Below are the band gaps of 8 crystals that contain iodine. They were calculated with PySCF 2.15.1, using PBEsol. The mean atomic mass was not a result of the calculations. It followed directly from the formula. Calculated band gaps at the PBEsol level are usually smaller than those measured.

| crystal | band gap (eV) | mean atomic mass (u) |
|---|---|---|
| KI (rock salt) | 3.8 | 83 |
| Cs2SnI5Br (I4mm) | 0.0 | 122 |
| Zn2PI (R3m) | 0.8 | 72 |
| LiI (rock salt) | 4.2 | 67 |
| La3CI5 (P-1) | 0.2 | 118 |
| Cd2P3I (C2/c) | 1.1 | 74 |
| Cs2PbI5Br (I4mm) | 0.0 | 132 |
| La3SiI5 (P-1) | 0.4 | 120 |

Band gap and mean atomic mass tended to move in opposite directions: where the band gap was larger, the mean atomic mass was mostly lower. One exception was KI: its band gap was larger than that of Zn2PI (3.8 eV against 0.8 eV), yet its mean atomic mass was higher (83 u against 72 u).